Calculated minimum direct gaps of crystals that contain phosphorus

I've put the minimum direct gaps of 17 crystals that contain phosphorus into the table below. The figures come from LDA calculations run in FLEUR MaX-R8.1. The crystal structures themselves come from an earlier relaxation with PBE+D3(BJ). Just to be clear, the mean atomic masses are not computed results but are simply derived from the formulae.

```
crystal	mean atomic mass (u)	minimum direct gap (eV)
BP (R-3m)	21	2.4
Be2PI (R3m)	44	2.3
CaMgPI (R3m)	56	2.3
LiYPCl (R3m)	41	2.2
CaMgPBr (R3m)	44	1.8
AlBPN (R3m)	21	1.7
AlInPCl (R3m)	52	1.4
SiPBr (Ima2)	46	1.2
ScNbP2I2 (Pm)	76	0.7
AlP (R-3m)	29	0.7
LuAgPF (R3m)	83	0.6
CuAsPCl (P3m1)	51	0.6
SnPbP2 (P3m1)	97	0.6
CdPTe3 (C2/m)	105	0.5
InP (R-3m)	73	0.4
AsPSe3 (C2/m)	69	0.3
AsPTe3 (C2/m)	98	0.3
```

- Split the table into the 3 crystals that contain arsenic and the rest, and the mean minimum direct gap is 0.4 eV in the first group and 1.3 eV in the second.
- In most cases a larger minimum direct gap goes with a lower mean atomic mass, although there are exceptions.
- Take CaMgPI and AlP, which do not fit: the minimum direct gap of CaMgPI is larger (2.3 eV, against 0.7 eV for AlP), whilst its mean atomic mass is higher (56 u, against 29 u).
- There's a further case with SnPbP2 and AsPSe3. Of the two, SnPbP2 has the larger minimum direct gap, 0.6 eV compared with 0.3 eV, but its mean atomic mass of 97 u is higher than the 69 u of AsPSe3.